Each row holds one of 9 crystals of space group P2/m that contain platinum, together with its mean nearest-neighbour distance, transverse speed of sound, density and Poisson's ratio. The values come from MACE-MPA-0 calculations run in MACE.

| crystal | mean nearest-neighbour distance (Å) | transverse speed of sound (km/s) | density (g/cm³) | Poisson's ratio |
|---|---|---|---|---|
| Al8CoNi4Pt | 2.4338 | 3.573 | 6.14 | 0.271 |
| Co2PtRuSi8 | 2.3346 | 2.307 | 6.17 | 0.407 |
| Pd5PtSn8 | 2.7522 | 1.599 | 9.00 | 0.375 |
| PdPt5Sn8 | 2.7445 | 1.582 | 11.02 | 0.371 |
| FeNiPdPt | 2.6616 | 2.566 | 12.45 | 0.318 |
| NiPtMo2 | 2.6997 | 2.324 | 12.74 | 0.364 |
| Al3Cu3AgPt5 | 2.6391 | 2.303 | 13.13 | 0.330 |
| Ni2Pt3Ru5 | 2.5869 | 2.957 | 14.43 | 0.304 |
| CoCuPt2 | 2.6586 | 2.309 | 15.32 | 0.329 |

Of all entries, Al8CoNi4Pt has the highest transverse speed of sound (3.573 km/s) and PdPt5Sn8 the lowest (1.582 km/s). Across the table, a lower transverse speed of sound is mostly found in crystals whose Poisson's ratio is higher.

For Co2PtRuSi8 and PdPt5Sn8 the tendency is reversed: Poisson's ratio 0.407 against 0.371, transverse speed of sound 2.307 km/s against 1.582 km/s, so Co2PtRuSi8 has the higher Poisson's ratio but the higher transverse speed of sound. Averaged over the 4 crystals that contain nickel, the transverse speed of sound is 2.855 km/s, against 2.020 km/s for the rest.